Crystals that contain gallium: calculated minimum optical phonon frequency, Young's modulus, maximum zone-centre phonon frequency without LO shift and density

For this exercise we take 7 crystals that contain gallium and tabulate their minimum optical phonon frequency, Young's modulus, maximum zone-centre phonon frequency without LO shift and density, values that were calculated with GFN1-xTB using tblite 0.8.0.

```
crystal      structure  min. optical phonon at Γ (cm⁻¹)  Young's modulus (GPa)  max. phonon at Γ, no LO shift (cm⁻¹)  density (g/cm³)
Al2Ga5InP8          Cm                             47.2                  95.37                                403.48              3.5
Al4GaP5           Imm2                             82.0                  95.23                                399.91              2.6
AlGaInP3            Cm                             68.4                  88.06                                395.59              3.7
Al3Ga2As2P3         Cm                             61.8                  89.36                                394.18              3.5
Al2Ga4As3P3         Pm                             49.8                  82.91                                379.98              4.0
AlGa4As5           R3m                             35.6                  74.58                                332.31              4.8
AlGa4InAs6          Cm                             26.6                  70.00                                314.23              5.1
```

There is a general tendency for the density to be lower in crystals whose Young's modulus is higher, even if not every pair follows it. Al2Ga5InP8 and Al4GaP5 go against this tendency. Al2Ga5InP8 has the higher Young's modulus (95.37 GPa against 95.23 GPa), yet its density is higher: 3.5 g/cm³ against 2.6 g/cm³. Taking the 4 crystals that contain arsenic as one group, we find a mean density of 4.3 g/cm³, and for all other crystals 3.3 g/cm³.